Computed surface energy and mean nearest-neighbour distance for a set of films with (010) faces

For each of 11 films with (010) faces, the surface energy and mean nearest-neighbour distance given in the table were obtained from PET-OMat-S+D3(BJ) calculations carried out with UPET.

| crystal | crystal structure | film | surface energy (J/m²) | mean nearest-neighbour distance (Å) |
|---|---|---|---|---|
| TiO2(010) | Pbca | 4.6 Å | 1.0 | 1.83 |
| In2CuAuO4(010) | C2/m | 8.3 Å | 1.1 | 1.99 |
| GaInN2(010) | Pmc2_1 | 17.7 Å | 1.7 | 2.00 |
| Zn2SO(010) | Cm | 5.2 Å | 0.8 | 2.01 |
| Sc4AlN5(010) | Immm | 4.4 Å | 1.5 | 2.11 |
| AlInAsP(010) | Pm | 18.4 Å | 0.8 | 2.44 |
| Li2ScBiS4(010) | C2/m | 9.5 Å | 1.0 | 2.48 |
| GaIn4AsP4(010) | Cm | 6.2 Å | 0.8 | 2.49 |
| Al2InSbAs2(010) | Imm2 | 8.5 Å | 0.7 | 2.54 |
| ZnSb(010) | Pbca | 7.8 Å | 0.5 | 2.62 |
| Zn2Hg3Te4Se(010) | Cm | 6.7 Å | 0.3 | 2.62 |

In the majority of cases, the crystals of higher surface energy are those of smaller mean nearest-neighbour distance. Sc4AlN5(010) and TiO2(010) go against this tendency. Sc4AlN5(010) has the higher surface energy of the two (1.5 J/m² against 1.0 J/m²). Yet its mean nearest-neighbour distance is larger: 2.11 Å against 1.83 Å.